Calculated volume per atom, density of states near the Fermi level and formation energy of crystals of space group P4mm

For 16 crystals of space group P4mm, the table gives the volume per atom, density of states near the Fermi level and formation energy as calculated with r2SCAN in the unnamed code. The column of mean atomic mass is derived from the formula rather than calculated.

```
crystal    mean atomic mass (u)  volume per atom (Å³)  DOS within 0.2 eV of the Fermi level (states/eV per atom)  formation energy (eV/atom)
Sr2NbPbO6                  57.1                  15.3                                                      0.120                      -2.504
Ti2Nb2CN3                  41.9                  10.3                                                      0.406                      -1.399
HfTi2RuN4                  53.9                  10.2                                                      0.500                      -1.315
HfTaNb2N4                  75.2                  10.9                                                      0.391                      -1.294
TiNbCN                     41.7                  10.5                                                      0.403                      -1.227
Hf2CrWN2                  103.5                  12.5                                                      0.382                      -1.195
Nb2V2CN3                   42.7                   9.9                                                      0.708                      -0.968
Nb2CrWN2                   74.9                  11.8                                                      0.312                      -0.840
HfAlCoRh                   91.8                  14.4                                                      0.525                      -0.686
TaVSi2As2                  73.0                  15.2                                                      0.226                      -0.498
Pt2SiGe                   122.7                  15.3                                                      0.144                      -0.472
ZrTaNbRu3                 111.4                  16.3                                                      0.867                      -0.428
Nb2Si2CN                   44.7                  11.5                                                      0.311                      -0.294
AlCu2Ag                    65.5                  13.7                                                      0.254                      -0.058
Fe2Co3Au3                 109.9                  13.8                                                      0.607                       0.074
InNi2Bi                   110.3                  17.7                                                      0.422                       0.169
```

No clear relation between volume per atom and density of states near the Fermi level emerges from the table. Averaged over the 3 crystals that contain silicon, the density of states near the Fermi level is 0.227 states/eV per atom, against 0.454 states/eV per atom for the rest. The volume per atom hardly separates AlCu2Ag from Fe2Co3Au3, at 13.7 Å³ and 13.8 Å³, while the density of states near the Fermi level does, at 0.254 states/eV per atom and 0.607 states/eV per atom.